Table of band gaps for crystals of four elements

This table collects calculated values of band gaps for 9 crystals of four elements. The calculations used PBE+D3 as implemented in VASP. The calculations start from structures relaxed with another method, PBE. The column of mean atomic masses is taken from the formulas rather than computed.

\begin{tabular}{lrr}
\hline
crystal & mean atomic mass (u) & band gap (eV) \\
\hline
AlGaIn2S6 (Cm) & 52 & 1.2 \\
Al2InAs2P (Imm2) & 58 & 1.1 \\
Cs2RbSn3I9 (P-3m1) & 123 & 0.5 \\
CsRb2Sn3I9 (P-3m1) & 120 & 0.4 \\
AlGaInAs3 (Imm2) & 73 & 0.3 \\
GaInSbAs (P3m1) & 95 & 0.0 \\
BeGeAsP (Pm) & 47 & 0.0 \\
Mg6Zn2BN (P4/mmm) & 30 & 0.0 \\
In3BAs2P2 (R3m) & 71 & 0.0 \\
\hline
\end{tabular}

For the 3 crystals that contain aluminium, the mean band gap is 0.9 eV. It is 0.1 eV for all other crystals. The band gap does not follow the mean atomic mass in any evident way.

With PBE+D3, calculated band gaps usually fall below the measured values.